# Films that contain lead, with band gap, electron affinity and ionisation energy

Calculated band gap, electron affinity and ionisation energy are tabulated for 13 films that contain lead. Calculations were done with LDA in GPAW. Relaxation of the structures was done earlier, with PBE, a different method.

| crystal | crystal structure | film | band gap (eV) | electron affinity (eV) | ionisation energy (eV) |
|---|---|---|---|---|---|
| SrPbF4(11-20) | R-3m | 8.4 Å | 4.7 | 1.98 | 6.71 |
| TiSnPb2O6(100) | I4/m | 11.4 Å | 1.9 | 4.33 | 6.26 |
| Si5PbC6(10-10) | P31m | 9.6 Å | 1.5 | 4.61 | 6.10 |
| CdPbTeSe(11-20) | R3m | 4.4 Å | 1.9 | 3.41 | 5.36 |
| MgPbTeSe(11-20) | R3m | 8.5 Å | 1.5 | 3.82 | 5.32 |
| CdPbTe2(100) | Pmn2_1 | 4.6 Å | 1.0 | 4.28 | 5.25 |
| Pb2TeSe(11-20) | R-3m | 4.5 Å | 1.3 | 3.63 | 4.93 |
| SnPbO2(110) | Imma | 7.9 Å | 1.4 | 3.56 | 4.92 |
| Pb5TeS4(110) | C2/m | 8.2 Å | 1.0 | 3.87 | 4.91 |
| Pb2SeS(110) | P4mm | 18.4 Å | 0.9 | 3.95 | 4.82 |
| SnPbSeS(11-20) | R3m | 8.5 Å | 1.0 | 3.83 | 4.80 |
| SiGe2Pb(100) | Pmn2_1 | 4.2 Å | 0.4 | 4.09 | 4.50 |
| Si3Pb2C5(100) | C2 | 15.0 Å | 0.9 | 3.44 | 4.36 |

A tendency is seen: as the ionisation energy rises, the band gap mostly rises with it. Against this trend, the band gap of CdPbTe2(100) (1.0 eV) is smaller than that of SnPbO2(110) (1.4 eV), even though the ionisation energy of CdPbTe2(100) (5.25 eV) is higher than that of SnPbO2(110) (4.92 eV). At 4.7 eV, the band gap of SrPbF4(11-20) is the largest in the table. The smallest is that of SiGe2Pb(100), at 0.4 eV.